### A table of entropy at 298 K, Grüneisen parameter and longitudinal speed of sound for crystals of three elements

The table below lists the entropy at 298 K, Grüneisen parameter and longitudinal speed of sound of 17 crystals of three elements, all calculated with PBEsol in VASP.

```
crystal      structure  entropy at 298 K (J/(K·mol of atoms))  Grüneisen parameter at 300 K  longitudinal speed of sound (km/s)
ScTiN2          P4/mmm                                  14.58                         1.863                              10.142
Hf2TaC3          P-3m1                                  19.76                         1.694                               6.496
CaMgGe    half-Heusler                                  31.92                         1.306                               5.338
Ti3InC           Pm-3m                                  24.39                         1.356                               6.943
Hf2TiB6           R-3m                                  12.33                         1.338                               8.066
HfNiSi            Pnma                                  27.63                         1.690                               5.708
ZrInCu2        Heusler                                  37.39                         1.932                               4.890
ZnGa2Se4           I-4                                  36.26                         0.656                               3.852
AlIn3P4          P-4m2                                  29.49                         0.573                               5.256
WGe3O8            Immm                                  16.53                         1.510                               7.102
TiPdSi            Pnma                                  25.08                         1.746                               6.655
Na2AuSn          F-43m                                  44.37                         2.379                               3.038
InNiSb    half-Heusler                                  39.35                         2.042                               4.206
ZrSiS           P4/nmm                                  22.11                         1.505                               7.287
Zr2TiN3         I4/mmm                                  18.70                         1.792                               8.478
Cs2RbCl3         P-3m1                                  50.22                         2.333                               2.916
TaFeSb    half-Heusler                                  29.57                         1.607                               5.243
```

The highest longitudinal speed of sound in the table belongs to ScTiN2, at 10.142 km/s, while Cs2RbCl3 has the lowest, at 2.916 km/s. As a rule, though not in every case, the crystals with a higher entropy at 298 K are those with a lower longitudinal speed of sound.

Ti3InC and Hf2TaC3 run against this tendency. Although the entropy at 298 K of Ti3InC is higher, 24.39 J/(K·mol of atoms) as against 19.76 J/(K·mol of atoms), its longitudinal speed of sound (6.943 km/s) is higher than that of Hf2TaC3 (6.496 km/s). Averaged over the 5 crystals that contain titanium, the longitudinal speed of sound is 8.057 km/s, whereas the remaining crystals average 5.111 km/s.